We calculated the lattice parameter a and band gap of 7 crystals of space group Pm-3m that contain oxygen with AM05, using VASP. The results are given in the table. The column for mean atomic mass is derived from the formula alone.

| crystal | a (Å) | mean atomic mass (u) | band gap (eV) |
|---|---|---|---|
| Zr3HfO8 | 5.06 | 48.35 | 3.36 |
| Zr3TiO8 | 5.00 | 37.46 | 1.65 |
| Mg3CdO4 | 4.40 | 31.17 | 1.13 |
| Zr3SnO8 | 5.08 | 43.36 | 0.42 |
| La3AlO | 4.97 | 91.94 | 0.00 |
| La3ZrO | 5.01 | 104.79 | 0.00 |
| La3SnO | 4.99 | 110.29 | 0.00 |

Where the band gap is larger, the mean atomic mass is usually lower. Compare Zr3HfO8 and Mg3CdO4. The band gap is 3.36 eV for Zr3HfO8 and 1.13 eV for Mg3CdO4. The mean atomic mass of Zr3HfO8, 48.35 u, is nevertheless higher than that of Mg3CdO4, 31.17 u. The mean band gap is 0.00 eV over the 3 crystals that contain lanthanum and 1.64 eV over the remaining ones.